Each row is one of 9 point defects in crystals that contain nitrogen. The columns give the change in volume per atom, gap between filled and empty levels and distance to the site's neighbours. These are calculated values, obtained with HSE06 in the unnamed code.

| crystal | crystal structure | defect | change in volume (%) | gap between filled and empty levels (eV) | mean distance to neighbours (Å) |
|---|---|---|---|---|---|
| InN | wurtzite | Ru-doped, cell of 48 atoms | -0.39 | 0.0 | 1.963 |
| GeN2 | Pa-3 | 6.25% F | 1.92 | 3.6 | 2.016 |
| Hf3N4 | I-43d | Pd-doped, cell of 28 atoms | 0.48 | 0.0 | 2.366 |
| Si2N2O | Cmc2_1 | Pd-doped, cell of 60 atoms | 0.67 | 1.7 | 1.949 |
| Mg2InSbN4 | Pmn2_1 | Ga-doped, cell of 64 atoms | 0.13 | 0.0 | 1.981 |
| CdCN2 | R-3m | Zn-doped, cell of 32 atoms | -2.52 | 3.4 | 2.240 |
| ZnGaNO | Pca2_1 | Se-doped, cell of 32 atoms | 5.79 | 0.0 | 2.376 |
| CN | Pnnm | Ga-doped, cell of 64 atoms | 3.40 | 1.1 | 1.778 |
| AgCSN | Pnnm | 12.5% Se | 1.35 | 3.3 | 1.815 |

Mean gap between filled and empty levels: 2.6 eV for the 3 crystals that contain carbon, 0.9 eV for the others. In this table, the gap between filled and empty levels says little about the distance to the site's neighbours.